## Table of density, mean nearest-neighbour distance and maximum zone-centre phonon frequency without LO shift for crystals that contain oxygen

I calculated the density, mean nearest-neighbour distance and maximum zone-centre phonon frequency without LO shift of 18 crystals that contain oxygen with PET-OMat-S, using UPET, and collected the results in the table below.

\begin{tabular}{lrrrr}
\hline
crystal & structure & density (g/cm³) & mean nearest-neighbour distance (Å) & max. phonon at Γ, no LO shift (cm⁻¹) \\
\hline
LaOF & R-3m & 6.0 & 2.467 & 451.66 \\
CdCoO2 & P4/mmm & 7.0 & 2.290 & 452.81 \\
Li2O & antifluorite & 2.0 & 2.003 & 525.12 \\
Ba2TiMnO6 & P4/mmm & 6.1 & 2.164 & 571.06 \\
BaTiO3 & P4mm & 5.7 & 2.094 & 576.01 \\
MgZnO2 & P-4m2 & 4.1 & 1.995 & 591.63 \\
LaScO3 & cubic perovskite & 5.7 & 2.207 & 624.28 \\
TiNbO4 & Pmn2\_1 & 4.9 & 1.991 & 664.97 \\
NaLuVO4 & I4mm & 6.3 & 1.982 & 677.32 \\
Ca2TiMoO6 & P4/mmm & 4.3 & 2.100 & 700.67 \\
Sr2RuBiO6 & Fm-3m & 6.4 & 2.193 & 702.55 \\
La3Al2FeO9 & Cmmm & 6.6 & 2.058 & 732.77 \\
Mn2SiO4 & spinel & 4.4 & 1.831 & 782.20 \\
Ti2NbVO8 & Cmm2 & 4.5 & 1.928 & 782.88 \\
TaNbV2O8 & Imm2 & 6.0 & 1.990 & 801.51 \\
NaVZnO4 & Cmcm & 3.8 & 1.849 & 867.53 \\
W2TeO9 & P4/mmm & 6.2 & 1.922 & 951.14 \\
Ta2NbVO10 & Cm & 5.8 & 1.888 & 960.84 \\
\hline
\end{tabular}

In this table Ta2NbVO10 reaches the highest maximum zone-centre phonon frequency without LO shift, 960.84 cm⁻¹, while LaOF has the lowest maximum zone-centre phonon frequency without LO shift, 451.66 cm⁻¹. Most crystals with a higher maximum zone-centre phonon frequency without LO shift come out with a smaller mean nearest-neighbour distance. Against this tendency, the mean nearest-neighbour distance of Sr2RuBiO6 (2.193 Å) is larger than that of Li2O (2.003 Å), although Sr2RuBiO6 has a higher maximum zone-centre phonon frequency without LO shift (702.55 cm⁻¹ against 525.12 cm⁻¹). The mean maximum zone-centre phonon frequency without LO shift comes to 818.02 cm⁻¹ over the 5 crystals that contain vanadium, and to 640.53 cm⁻¹ over all others.